## Table of band gap and effective hole mass for crystals of four elements

For 6 crystals of four elements, the table gives band gap and effective hole mass as calculated with v2-sregTM in VASP 6.6.1. Relaxation of the structures was done separately, with PBEsol. The mean atomic mass follows directly from each formula.

| crystal | structure | band gap (eV) | hole mass (mₑ) | mean atomic mass (u) |
|---|---|---|---|---|
| Zn2AlPN4 | I-4 | 3.09 | 1.2 | 30.6 |
| ScZn2PN4 | I-4 | 2.28 | 1.4 | 32.8 |
| Zn2GaPN4 | I-4 | 2.56 | 1.0 | 35.9 |
| CaMg2Hg3O6 | C2/m | 2.28 | 1.3 | 65.5 |
| BaMg2Hg3O6 | C2/m | 2.20 | 2.7 | 73.6 |
| ZnIn2Se2S2 | Cmm2 | 1.34 | 0.4 | 73.9 |

Of all entries, Zn2AlPN4 has the largest band gap (3.09 eV) and ZnIn2Se2S2 the smallest (1.34 eV). Mean atomic mass and band gap tend to move in opposite directions, a higher mean atomic mass mostly paired with a smaller band gap. Against this tendency, Zn2GaPN4 has a higher mean atomic mass than ScZn2PN4 (35.9 u against 32.8 u) and yet a larger band gap (2.56 eV against 2.28 eV).